The table lists electron affinity, ionisation energy and band gap for 9 films that contain selenium, all calculated with PBEsol in SIESTA 5.4.2. Relaxation of the structures was done separately, with HSE06, ahead of these runs.

| crystal | crystal structure | film | electron affinity (eV) | ionisation energy (eV) | band gap (eV) |
|---|---|---|---|---|---|
| Zn3Hg2Se5(100) | Imm2 | 6.2 Å | 4.06 | 5.643 | 1.59 |
| MgSn2Pb2Se5(100) | Imm2 | 8.3 Å | 3.34 | 4.401 | 1.06 |
| HfCu2Se3(110) | C2/m | 11.2 Å | 4.46 | 5.386 | 0.93 |
| Ag2SiSe3(010) | Cmc2_1 | 10.8 Å | 4.10 | 5.282 | 1.18 |
| Mg6Se5S(010) | C2/m | 11.5 Å | 3.70 | 4.942 | 1.25 |
| Pb5Te3Se2(11-20) | R-3m | 4.5 Å | 3.41 | 4.787 | 1.38 |
| Sr5TeSe4(001) | I4/m | 9.4 Å | 1.87 | 4.337 | 2.47 |
| MgZnSe2(110) | I-42d | 4.1 Å | 3.17 | 6.275 | 3.10 |
| Zn4CdTeSe4(11-20) | R3m | 4.1 Å | 3.24 | 5.899 | 2.66 |

The largest band gap in the table belongs to MgZnSe2(110) (3.10 eV), the smallest band gap to HfCu2Se3(110) (0.93 eV). Set side by side, band gap and electron affinity mostly run against each other, a larger band gap going with a smaller electron affinity.

An exception is Zn3Hg2Se5(100) against MgSn2Pb2Se5(100). Its band gap is larger (1.59 eV against 1.06 eV), yet its electron affinity is larger (4.06 eV against 3.34 eV). Among the 3 crystals that contain zinc, the mean band gap comes to 2.45 eV, while the others have a mean of 1.38 eV.